Calculated band gap and effective electron mass of crystals that contain nitrogen

For this report, the band gap and effective electron mass of 6 crystals that contain nitrogen were calculated with optB88-vdW using SIESTA, and the results are collected in the following table. For the structures, I used geometries that had been relaxed earlier with r2SCAN. The column for mean atomic mass follows from the formula alone and is therefore not a calculated result.

```
crystal	structure	band gap (eV)	electron mass (mₑ)	mean atomic mass (u)
Na4PC4N3	Fmm2	3.2	1.6	17.7
Na4P3C4N	Fmm2	2.5	1.1	20.6
Si5GeN8	I-4	3.7	0.6	23.2
YSc2In2N5	Imm2	1.0	0.3	47.8
Y2Sc3In3N8	Pm	0.9	0.2	48.1
Y2ScIn5N8	Pm	0.8	0.1	56.8
```

The effective electron mass ranges from 0.1 mₑ for Y2ScIn5N8, which has the smallest effective electron mass, up to 1.6 mₑ for Na4PC4N3, which has the largest effective electron mass. Sorting the table by mean atomic mass gives exactly the opposite order of crystals to sorting it by effective electron mass, and this holds for every crystal. If the table is split into the 3 crystals that contain indium and the others, the mean effective electron mass is 0.2 mₑ for the first group and 1.1 mₑ for the second.